Crystals that contain platinum: computed Fermi velocity, density, density of states near the Fermi level and volume per atom

Using VASP 6.6.1 at the r2SCAN level, we obtain the Fermi velocity, density, density of states near the Fermi level and volume per atom of 9 crystals that contain platinum, listed in the table.

```
crystal            mean Fermi velocity (×10⁵ m/s)  density (g/cm³)  DOS within 0.2 eV of the Fermi level (states/eV per atom)  volume per atom (Å³)
FeCoNiPt (P4mm)                              4.03           12.198                                                       0.54                  12.5
LiLu2Pt (Heusler)                            3.14           11.398                                                       0.70                  20.1
PtPbTeS (R3m)                                6.86            9.529                                                       0.39                  24.5
Ga2NiPt (P4/mmm)                             6.88           12.166                                                       0.44                  13.4
NiPt2Rh (P3m1)                               3.58           16.192                                                       1.11                  14.1
Mg2PdPt (Heusler)                            8.18            9.370                                                       0.35                  15.5
Pt2Si (I4/mmm)                              11.08           14.959                                                       0.24                  15.5
FePt (P4/mmm)                                5.36           14.990                                                       0.61                  13.9
Co2NiPt (Pmmm)                               3.55           12.782                                                       0.79                  12.1
```

Sorting by Fermi velocity, we find that the density of states near the Fermi level mostly falls as the Fermi velocity rises. NiPt2Rh departs from this tendency. Its Fermi velocity is higher than that of LiLu2Pt (3.58 ×10⁵ m/s against 3.14 ×10⁵ m/s), but its density of states near the Fermi level is higher (1.11 states/eV per atom against 0.70 states/eV per atom). Averaging over the 4 crystals that contain nickel, we obtain a Fermi velocity of 4.51 ×10⁵ m/s. The remaining crystals average 6.92 ×10⁵ m/s. Pt2Si gives the highest Fermi velocity, 11.08 ×10⁵ m/s. At the other end, LiLu2Pt gives 3.14 ×10⁵ m/s.